Calculated refractive index, maximum zone-centre phonon frequency without LO shift and density for crystals that contain caesium

Using Quantum ESPRESSO 7.5 with PBE, we calculated the refractive index, maximum zone-centre phonon frequency without LO shift and density for 10 crystals that contain caesium. The table shows what came out.

| crystal | structure | long-wavelength refractive index | max. phonon at Γ, no LO shift (cm⁻¹) | density (g/cm³) |
|---|---|---|---|---|
| CsClO4 | F-43m | 1.445 | 1043.33 | 2.899 |
| CsRbZrCl6 | F-43m | 1.669 | 310.27 | 2.913 |
| Cs2ZrCl6 | Fm-3m | 1.660 | 309.01 | 3.038 |
| Cs2NaLaCl6 | Fm-3m | 1.626 | 261.64 | 3.049 |
| Cs2PbCl6 | Fm-3m | 1.726 | 247.67 | 3.577 |
| Cs2Te | antifluorite | 1.878 | 67.09 | 3.588 |
| Cs4I3Br | Im-3m | 1.770 | 63.36 | 4.216 |
| Cs2IBr | P4/mmm | 1.750 | 72.61 | 4.232 |
| Cs2PtBr6 | Fm-3m | 1.879 | 218.40 | 4.653 |
| CsAu3O2 | P-3m1 | 2.058 | 521.89 | 7.252 |

Crystals with a higher refractive index mostly have a higher density as well. CsRbZrCl6 and Cs2NaLaCl6 go against this. Although CsRbZrCl6 has the higher refractive index of the two, 1.669 against 1.626, its density is lower, 2.913 g/cm³ against 3.049 g/cm³. The highest density belongs to CsAu3O2 (7.252 g/cm³). The lowest density belongs to CsClO4 (2.899 g/cm³).